Listed are 9 crystals that contain niobium together with their formation energy, density and volume per atom. The values were calculated in CP2K with PBE. The mean atomic mass is included for reference. It is derived from the composition, not calculated.

| crystal | formation energy (eV/atom) | mean atomic mass (u) | density (g/cm³) | volume per atom (Å³) |
|---|---|---|---|---|
| NbWMo2 (Heusler) | −0.096 | 117.16 | 11.9 | 16.410 |
| NbCo3 (P6_3/mmc) | −0.145 | 67.43 | 9.3 | 11.985 |
| TiNb3WC5 (R3m) | −0.535 | 57.05 | 8.7 | 10.835 |
| TiNbCo2 (P4/mmm) | −0.234 | 64.66 | 7.9 | 13.594 |
| Nb3B2 (P4/mbm) | −0.684 | 60.07 | 7.8 | 12.728 |
| ZrNb4C2N3 (R3m) | −0.982 | 52.89 | 7.7 | 11.420 |
| Nb3AsP2 (Cm) | −0.902 | 69.26 | 6.9 | 16.703 |
| Nb5P6 (P6_3/mcm) | −0.717 | 59.12 | 5.7 | 17.120 |
| YTi2NbO8 (I-4) | −3.008 | 33.79 | 5.0 | 11.244 |

With 11.9 g/cm³, NbWMo2 shows the highest density of the set, while YTi2NbO8, with 5.0 g/cm³, shows the lowest. In general, a higher density goes together with a higher formation energy in this set, although the relation is not strict. An exception is ZrNb4C2N3 compared with Nb5P6: its density is higher, 7.7 g/cm³ against 5.7 g/cm³, yet its formation energy, −0.982 eV/atom, is lower than the −0.717 eV/atom of Nb5P6.

Volumes calculated with PBE tend to be slightly larger than measured values, so the resulting densities are slightly too low.